## Calculated cohesive energies for crystals of space group P-3m1

The table lists cohesive energies for 6 crystals of space group P-3m1, calculated with LDA in the unnamed plane-wave code. Mean atomic masses are taken from the formulas, not from the calculations.

| crystal | cohesive energy (eV/atom) | mean atomic mass (u) |
|---|---|---|
| TaSe2 | 6.37 | 112.96 |
| WSeS | 6.63 | 98.29 |
| MoSeS | 6.02 | 68.99 |
| MoS2 | 6.28 | 53.36 |
| TiS2 | 6.13 | 37.33 |
| MgO2H2 | 4.88 | 11.66 |

The cohesive energy ranges from 4.88 eV/atom for MgO2H2 to 6.63 eV/atom for WSeS. In most cases, the mean atomic mass increases as the cohesive energy does. An exception: the cohesive energy of WSeS is higher than that of TaSe2 (6.63 eV/atom against 6.37 eV/atom), whereas its mean atomic mass is lower (98.29 u against 112.96 u). Separating the 3 crystals that contain selenium gives a mean cohesive energy of 6.34 eV/atom for them and 5.76 eV/atom for the rest.